# Formation energy, lattice parameter b and mean nearest-neighbour distance of crystals of space group I2_12_12_1

Each row of the table is one of 10 crystals of space group I2_12_12_1. The columns give the formation energy, lattice parameter b and mean nearest-neighbour distance from PET-MAD-S 1.6 calculations. UPET was used for all of them.

```
crystal	formation energy (eV/atom)	b (Å)	mean nearest-neighbour distance (Å)
BePbTeC	0.56	5.165	2.1278
AlCuSeS	-0.87	5.468	2.3110
ScAlGa2P4	-0.69	5.599	2.3991
Si3Ge4Sn	0.04	5.697	2.4375
GaCuAsBr	-0.31	5.874	2.4097
AlGaSbAs	-0.37	5.925	2.5213
GaInSbP	-0.28	6.004	2.5106
HgSiSbAs	0.05	6.183	2.5190
CdSiSbAs	-0.07	6.198	2.5152
CdSnBiSb	-0.03	6.701	2.8521
```

CdSnBiSb has the largest mean nearest-neighbour distance here, 2.8521 Å. BePbTeC has the smallest, 2.1278 Å. Crystals with a larger lattice parameter b mostly have a larger mean nearest-neighbour distance as well. This is a tendency, not a strict rule. An exception appears with CdSiSbAs and AlGaSbAs. Of the two, CdSiSbAs has the larger lattice parameter b: 6.198 Å versus 5.925 Å. Its mean nearest-neighbour distance, however, is smaller: 2.5152 Å versus 2.5213 Å.